**Calculated net spin moment per atom, degree of spin polarisation near the Fermi level and volume per atom of crystals that contain iron**

Using SIESTA at the LDA level, the net spin moment per atom, degree of spin polarisation near the Fermi level and volume per atom were worked out for 10 crystals that contain iron, as the table shows.

| crystal | net moment per atom (μB) | degree of spin polarisation (%) | volume per atom (Å³) |
|---|---|---|---|
| FeBi2Se4 (R-3m) | 0.571 | 94.90 | 24.6 |
| FeO (rock salt) | 1.991 | 71.94 | 9.3 |
| Fe3Sn (Cu3Au type) | 1.580 | 70.09 | 12.8 |
| Fe4Co3Ni (Cmmm) | 1.997 | 59.30 | 10.6 |
| Fe2PdPt (Pmmm) | 1.584 | 43.75 | 12.9 |
| TaFe3 (Cu3Au type) | 0.643 | 37.54 | 11.5 |
| Ba2NbFeO6 (P4/mmm) | 0.363 | 36.69 | 12.7 |
| Fe2NiPt (Pmm2) | 1.506 | 31.37 | 11.8 |
| Fe2Ni (Cmme) | 1.603 | 4.04 | 10.4 |
| Fe7W (Im-3m) | 1.675 | 3.93 | 11.1 |

At one end of the range was FeBi2Se4, with a volume per atom of 24.6 Å³. At the other was FeO, with 9.3 Å³. The volume per atom and the net spin moment per atom tended to move in opposite directions in this table.

A counterexample came from Fe2PdPt and TaFe3: with 12.9 Å³ the volume per atom of Fe2PdPt was larger than the 11.5 Å³ of TaFe3, but its net spin moment per atom of 1.584 μB was larger than 0.643 μB. Fe2PdPt and Ba2NbFeO6 matched closely in volume per atom, with 12.9 Å³ and 12.7 Å³, while their net spin moments per atom of 1.584 μB and 0.363 μB were clearly apart.

Because LDA usually underestimates volumes slightly, the densities it gives are usually a little high.